A table of elastic constant C12, volume per atom and elastic constant C11 for crystals with the half-Heusler structure that contain gold

What the table holds is the elastic constant C12, volume per atom and elastic constant C11 of 6 crystals with the half-Heusler structure that contain gold, and every value comes from a PBE calculation run in VASP 6.6.1.

```
crystal  C12 (GPa)  volume per atom (Å³)  C11 (GPa)
GaAuSi          76                18.908       81.2
MgAuSn          53                22.995       96.6
AlInAu          66                21.510      102.5
AlGaAu          74                18.968      104.7
ZnAlAu          85                18.710      104.8
ScAuGe          80                20.681      127.9
```

There's a trend here: go to a larger volume per atom and the elastic constant C12 tends to be lower. One exception is ScAuGe against GaAuSi: ScAuGe has the larger volume per atom (20.681 Å³ against 18.908 Å³), yet its elastic constant C12 is higher, 80 GPa against 76 GPa. If we look down the volume per atom column, MgAuSn has the largest volume per atom, 22.995 Å³, while ZnAlAu has the smallest volume per atom, 18.710 Å³.

Keep in mind that volumes from PBE are usually a bit larger than measured ones, which makes the densities slightly too low.